### Calculated longitudinal speed of sound, birefringence, Young's modulus and lattice thermal conductivity at 300 K for crystals that contain carbon

Below are 12 crystals that contain carbon with their longitudinal speed of sound, birefringence, Young's modulus and lattice thermal conductivity at 300 K. All values were calculated in VASP 6.6.1 at the PBEsol level.

```json
[
  {"crystal": "Si7GeC8 (F-43m)", "longitudinal speed of sound (km/s)": 11.3, "birefringence, extraordinary less ordinary index": 0.0000, "Young's modulus (GPa)": 426, "lattice thermal conductivity at 300 K (W/(m K))": 197.1},
  {"crystal": "Si7SnC8 (F-43m)", "longitudinal speed of sound (km/s)": 10.4, "birefringence, extraordinary less ordinary index": 0.0000, "Young's modulus (GPa)": 388, "lattice thermal conductivity at 300 K (W/(m K))": 149.6},
  {"crystal": "Si7PbC8 (F-43m)", "longitudinal speed of sound (km/s)": 9.3, "birefringence, extraordinary less ordinary index": 0.0000, "Young's modulus (GPa)": 367, "lattice thermal conductivity at 300 K (W/(m K))": 117.7},
  {"crystal": "Be2C (antifluorite)", "longitudinal speed of sound (km/s)": 14.5, "birefringence, extraordinary less ordinary index": 0.0000, "Young's modulus (GPa)": 512, "lattice thermal conductivity at 300 K (W/(m K))": 111.4},
  {"crystal": "CO2 (P4_12_12)", "longitudinal speed of sound (km/s)": 9.9, "birefringence, extraordinary less ordinary index": 0.0055, "Young's modulus (GPa)": 307, "lattice thermal conductivity at 300 K (W/(m K))": 46.0},
  {"crystal": "MgCN2 (R-3m)", "longitudinal speed of sound (km/s)": 7.5, "birefringence, extraordinary less ordinary index": 0.5480, "Young's modulus (GPa)": 70, "lattice thermal conductivity at 300 K (W/(m K))": 24.3},
  {"crystal": "LiAlC2O6 (R-3)", "longitudinal speed of sound (km/s)": 7.3, "birefringence, extraordinary less ordinary index": -0.2223, "Young's modulus (GPa)": 135, "lattice thermal conductivity at 300 K (W/(m K))": 9.6},
  {"crystal": "CaMgC2O6 (R-3)", "longitudinal speed of sound (km/s)": 7.4, "birefringence, extraordinary less ordinary index": -0.1903, "Young's modulus (GPa)": 119, "lattice thermal conductivity at 300 K (W/(m K))": 6.8},
  {"crystal": "KAlC2O6 (R-3)", "longitudinal speed of sound (km/s)": 6.5, "birefringence, extraordinary less ordinary index": -0.1938, "Young's modulus (GPa)": 95, "lattice thermal conductivity at 300 K (W/(m K))": 4.9},
  {"crystal": "RbAlC2O6 (R-3)", "longitudinal speed of sound (km/s)": 5.9, "birefringence, extraordinary less ordinary index": -0.1732, "Young's modulus (GPa)": 89, "lattice thermal conductivity at 300 K (W/(m K))": 3.9},
  {"crystal": "CaCdC2O6 (R-3)", "longitudinal speed of sound (km/s)": 5.9, "birefringence, extraordinary less ordinary index": -0.2297, "Young's modulus (GPa)": 89, "lattice thermal conductivity at 300 K (W/(m K))": 3.5},
  {"crystal": "CaCO3 (R-3c)", "longitudinal speed of sound (km/s)": 6.8, "birefringence, extraordinary less ordinary index": -0.1924, "Young's modulus (GPa)": 86, "lattice thermal conductivity at 300 K (W/(m K))": 3.0}
]
```

- MgCN2 has the highest birefringence, at 0.5480. CaCdC2O6 has the lowest, at -0.2297.
- In crystals whose longitudinal speed of sound is higher, the birefringence is mostly higher.
- Against the trend, Si7GeC8 has a birefringence of 0.0000, lower than the 0.5480 of MgCN2, even though its longitudinal speed of sound of 11.3 km/s is higher than the 7.5 km/s of MgCN2.
- A further case: longitudinal speed of sound is 7.3 km/s for LiAlC2O6 and 5.9 km/s for RbAlC2O6, so LiAlC2O6 has the higher longitudinal speed of sound. Even so, the birefringence of LiAlC2O6 (-0.2223) is lower than that of RbAlC2O6 (-0.1732).
- Although MgCN2 and CaMgC2O6 are close in longitudinal speed of sound, at 7.5 km/s and 7.4 km/s, their birefringences of 0.5480 and -0.1903 are well apart.
- Mean birefringence: -0.1709 for the 7 crystals that contain oxygen, 0.1096 for the rest.